### Computed minimum direct gap, Young's modulus and transverse speed of sound of selected crystals that contain tellurium

The table below gives the minimum direct gap, Young's modulus and transverse speed of sound of 8 crystals that contain tellurium, which I calculated with r2SCAN in the unnamed plane-wave code.

```
crystal	structure	minimum direct gap (eV)	Young's modulus (GPa)	transverse speed of sound (km/s)
Cd3TeSeS	P3m1	0.337	41.22	1.679
ReTeS	F-43m	0.779	120.26	2.334
TlAgTe	Pnma	0.985	31.61	1.164
FeTeSe	Pmn2_1	1.069	205.41	3.353
MgHgTe2	R3m	0.608	36.34	1.533
MgTe	rock salt	2.854	83.12	2.663
Ag2HgSiTe4	I-42m	0.208	39.00	1.516
Zn2TeSe	P-4m2	1.583	70.41	2.231
```

Where the transverse speed of sound is higher, the Young's modulus tends to be higher too. MgHgTe2 and Ag2HgSiTe4 go against this: MgHgTe2 has the higher transverse speed of sound of the two (1.533 km/s against 1.516 km/s), yet its Young's modulus is lower (36.34 GPa against 39.00 GPa). The transverse speed of sound is highest for FeTeSe and lowest for TlAgTe.